I calculated the density and mean nearest-neighbour distance of 17 crystals of space group P31m with SevenNet-0, using SevenNet, and the table lists the results.

```
crystal        density (g/cm³)  mean nearest-neighbour distance (Å)
In6SbAs2P3                5.04                                2.616
Mg3Zn2CdSe3S3             3.69                                2.453
Al3GaIn2P6                3.48                                2.409
Al5GaAs3P3                3.26                                2.405
W5MoSi3C3                12.25                                2.297
WMoSiC                   10.31                                2.290
Al3GaB2As6                4.30                                2.259
Al3GaIn2P5N               3.73                                2.245
TaNb5C3N3                 8.92                                2.203
Ta4CN                    14.99                                2.174
YSc3Al3In2N9              5.41                                2.164
Na2SO                     2.13                                2.096
Ga6AsN5                   5.79                                2.021
Al5GaAs2N4                3.92                                1.995
Si5GeSn3C9                4.93                                1.962
Sc6Al3GaB2N12             3.61                                1.875
YSc3In2B3N9               5.01                                1.839
```

The mean nearest-neighbour distance ranges from 1.839 Å for YSc3In2B3N9 to 2.616 Å for In6SbAs2P3. Knowing the density of a crystal in this table tells little about its mean nearest-neighbour distance. The density hardly differs between In6SbAs2P3 (5.04 g/cm³) and YSc3In2B3N9 (5.01 g/cm³), yet the mean nearest-neighbour distance does: 2.616 Å against 1.839 Å.